Ionisation energy, electron affinity and minimum direct gap across films that contain arsenic

Here we have 6 films that contain arsenic, and the table gives their ionisation energy, electron affinity and minimum direct gap as we calculate them with LDA in SIESTA. We don't relax the structures in these runs. That step uses HSE06, a different method, and happens first.

| crystal | crystal structure | film | ionisation energy (eV) | electron affinity (eV) | minimum direct gap (eV) |
|---|---|---|---|---|---|
| ZnInAsSe(11-20) | R3m | 8.3 Å | 5.447 | 4.12 | 1.326 |
| ZnInAsTe(11-20) | R3m | 4.3 Å | 5.383 | 3.62 | 1.914 |
| GaAlAs2(110) | I-42d | 10.0 Å | 5.227 | 4.42 | 1.233 |
| Al2BAs3(010) | Imm2 | 22.8 Å | 4.787 | 4.13 | 0.836 |
| BaMg2As2(11-20) | P-3m1 | 8.9 Å | 3.951 | 2.65 | 1.302 |
| SrMg2As2(10-11) | P-3m1 | 10.1 Å | 3.831 | 2.31 | 1.534 |

If we scan the minimum direct gap column, ZnInAsTe(11-20) comes out on top and Al2BAs3(010) ends up at the bottom. When the electron affinity goes up, the minimum direct gap mostly goes down.

Take ZnInAsSe(11-20) and BaMg2As2(11-20). The electron affinity of ZnInAsSe(11-20) is larger, 4.12 eV against 2.65 eV, but its minimum direct gap, 1.326 eV, is larger than that of BaMg2As2(11-20), 1.302 eV. For ZnInAsSe(11-20) we find an electron affinity of 4.12 eV and a minimum direct gap of 1.326 eV. For Al2BAs3(010) the electron affinity is about the same, 4.13 eV, but the minimum direct gap is clearly different, 0.836 eV.